For 10 selenium-doped crystals that contain oxygen, the gap between filled and empty levels, distance to the site's neighbours and change in volume per atom were calculated with r2SCAN+D3(BJ)-ATM using the unnamed code, and the results are given in the table.

```json
[
  {"crystal": "La2O3", "crystal structure": "P-3m1", "defect": "Se-doped, cell of 45 atoms", "gap between filled and empty levels (eV)": 3.6, "mean distance to neighbours (Å)": 2.79, "change in volume (%)": 4.160},
  {"crystal": "Ba2LaTaO6", "crystal structure": "R-3", "defect": "Se-doped, cell of 30 atoms", "gap between filled and empty levels (eV)": 3.0, "mean distance to neighbours (Å)": 2.69, "change in volume (%)": 4.457},
  {"crystal": "Ta2O5", "crystal structure": "Cmmm", "defect": "Se-doped, cell of 42 atoms", "gap between filled and empty levels (eV)": 1.9, "mean distance to neighbours (Å)": 2.57, "change in volume (%)": -0.098},
  {"crystal": "TiO2", "crystal structure": "Pnma", "defect": "Se-doped, cell of 24 atoms", "gap between filled and empty levels (eV)": 1.7, "mean distance to neighbours (Å)": 2.46, "change in volume (%)": 8.063},
  {"crystal": "KNbO3", "crystal structure": "P4mm", "defect": "Se-doped, cell of 40 atoms", "gap between filled and empty levels (eV)": 1.0, "mean distance to neighbours (Å)": 2.41, "change in volume (%)": 4.419},
  {"crystal": "Ba2LaRuO6", "crystal structure": "P-1", "defect": "Se-doped, cell of 40 atoms", "gap between filled and empty levels (eV)": 0.9, "mean distance to neighbours (Å)": 2.39, "change in volume (%)": 3.596},
  {"crystal": "Si2N2O", "crystal structure": "Cmc2_1", "defect": "Se-doped, cell of 60 atoms", "gap between filled and empty levels (eV)": 5.2, "mean distance to neighbours (Å)": 2.21, "change in volume (%)": 1.213},
  {"crystal": "Na3InP2O8", "crystal structure": "C2/m", "defect": "Se-doped, cell of 42 atoms", "gap between filled and empty levels (eV)": 3.7, "mean distance to neighbours (Å)": 2.17, "change in volume (%)": 4.526},
  {"crystal": "SiO2", "crystal structure": "P4_2/mnm", "defect": "Se-doped, cell of 24 atoms", "gap between filled and empty levels (eV)": 3.3, "mean distance to neighbours (Å)": 1.96, "change in volume (%)": 5.948},
  {"crystal": "KClO3", "crystal structure": "P2_1/m", "defect": "Se-doped, cell of 40 atoms", "gap between filled and empty levels (eV)": 1.3, "mean distance to neighbours (Å)": 1.66, "change in volume (%)": 1.075}
]
```

The distance to the site's neighbours is largest for Se-doped La2O3 (2.79 Å) and smallest for Se-doped KClO3 (1.66 Å). A clear correlation between change in volume per atom and distance to the site's neighbours is not found in the present data. For the remaining crystals the mean distance to the site's neighbours is 2.21 Å, whereas for the 3 crystals that contain lanthanum it is 2.62 Å.